**Crystals of space group Imm2 and their calculated densities of states near the Fermi level**

The following table reports calculated values of the densities of states near the Fermi level for 7 crystals of space group Imm2, obtained at the BLYP level in SIESTA. Structural relaxation preceded the calculations and was performed with PBEsol. The mean atomic mass given in the table is not a calculated result but follows directly from the chemical formula.

| crystal | DOS within 0.2 eV of the Fermi level (states/eV per atom) | mean atomic mass (u) |
|---|---|---|
| HfTi2CN2 | 0.37 | 52 |
| InAgSn | 0.41 | 114 |
| InAgBi | 0.41 | 144 |
| BiP3Te4Se2 | 0.53 | 97 |
| BiAs3Te4Se2 | 0.55 | 110 |
| BiSb3Te4Se2 | 0.59 | 124 |
| FeNiPd | 0.69 | 74 |

Across the table, the density of states near the Fermi level and the mean atomic mass appear largely unrelated. The density of states near the Fermi level climbs at each step through BiP3Te4Se2 0.53 states/eV per atom, BiAs3Te4Se2 0.55 states/eV per atom, BiSb3Te4Se2 0.59 states/eV per atom, a series in which only one element moves down its group.